The table lists the density and formation energy of 13 crystals of 5 elements, calculated with PBEsol in VASP.

| crystal | structure | density (g/cm³) | formation energy (eV/atom) |
|---|---|---|---|
| Ba2SrHf2TiO9 | Cmmm | 7.5 | -3.420 |
| LuYSiGeO7 | P1 | 5.4 | -3.001 |
| Rb4SrMgZn2F12 | I4/mmm | 4.4 | -2.944 |
| BaScNbPbO6 | R3 | 7.1 | -2.832 |
| La3Y3TaNbSe14 | P1 | 6.1 | -1.481 |
| ScAl2GeNO | R-3m | 4.0 | -1.397 |
| YSc3AlInAs6 | Pmm2 | 5.4 | -0.878 |
| AlGaIn2S5O | Cm | 4.4 | -0.856 |
| Sc2GaInB2N6 | C2 | 4.7 | -0.744 |
| TiSn3Te2Se2S4 | C2/m | 5.2 | -0.495 |
| VNi2Ir3SiGe2 | Pm | 12.7 | -0.274 |
| Al4In6As2P7N | Pm | 4.3 | -0.254 |
| Si2GeSnPbC3 | Cm | 6.5 | 0.621 |

Of all entries, Si2GeSnPbC3 has the highest formation energy (0.621 eV/atom) and Ba2SrHf2TiO9 the lowest formation energy (-3.420 eV/atom). In this table the density and the formation energy show no clear relation. For the 5 entries that contain oxygen, the mean formation energy comes to -2.301 eV/atom. The other entries average -0.806 eV/atom.

Keep in mind that such calculations do not show whether a crystal can be made. Some of the crystals listed exist only on paper.